Table of mean nearest-neighbour distance and maximum atomic spin moment for crystals of three elements

With VASP, the mean nearest-neighbour distance and maximum atomic spin moment were computed at the PBEsol level for 10 crystals of three elements, which are collected in the following table.

| crystal | mean nearest-neighbour distance (Å) | max. spin moment of an atom (μB) |
|---|---|---|
| DyNbO4 (I4_1/amd) | 1.913 | 4.840 |
| VGaO3 (R3c) | 1.930 | 1.842 |
| MoSnO4 (Pmn2_1) | 2.020 | 1.715 |
| CaMnO2 (Pmmn) | 2.227 | 4.421 |
| CrAlCo2 (Heusler) | 2.441 | 1.500 |
| Fe2Co2Pd (R3m) | 2.484 | 2.678 |
| Co2Rh3Ru7 (P-62m) | 2.565 | 0.512 |
| Mn3Zn2Ag (Cmmm) | 2.646 | 3.333 |
| Eu3In4Pt4 (I-43m) | 2.748 | 6.589 |
| LaFe2Pb2 (I4/mmm) | 2.786 | 2.637 |

The maximum atomic spin moment ranges from 0.512 μB for Co2Rh3Ru7 to 6.589 μB for Eu3In4Pt4. From these values, no systematic dependence of the mean nearest-neighbour distance on the maximum atomic spin moment can be identified.